Mean nearest-neighbour distance and band gap of crystals that contain magnesium

Calculated values of mean nearest-neighbour distance and band gap are given for 10 crystals that contain magnesium. All calculations were carried out in ABINIT at the LDA level.

```
crystal      structure  mean nearest-neighbour distance (Å)  band gap (eV)
Mg4TlAg3         Im-3m                                 2.87           0.00
Mg3PbB           Pm-3m                                 2.48           0.00
Sr3MgO4          Pm-3m                                 2.46           2.21
Mg3SbN           Pm-3m                                 2.32           0.83
MgSiS3             R-3                                 2.32           1.44
Mg3AsN           Pm-3m                                 2.25           1.59
Mg3PN            Pm-3m                                 2.22           1.69
LiMgN     half-Heusler                                 2.12           2.47
MgTiO3            P4mm                                 1.86           2.88
MgSiO3             R-3                                 1.80           6.52
```

At the upper end of the range of mean nearest-neighbour distance lies Mg4TlAg3 with 2.87 Å. At the lower end lies MgSiO3 with 1.80 Å. For most crystals in the table, a larger band gap is accompanied by a smaller mean nearest-neighbour distance. One deviation is found for Sr3MgO4 and Mg3AsN. The band gap is 2.21 eV for Sr3MgO4 and 1.59 eV for Mg3AsN, while the mean nearest-neighbour distance is 2.46 Å and 2.25 Å, so the mean nearest-neighbour distance of Sr3MgO4 is larger despite its larger band gap. For the series Mg3PN 2.22 Å, Mg3AsN 2.25 Å, Mg3SbN 2.32 Å, where only one element changes down its group, the mean nearest-neighbour distance is found to increase monotonically.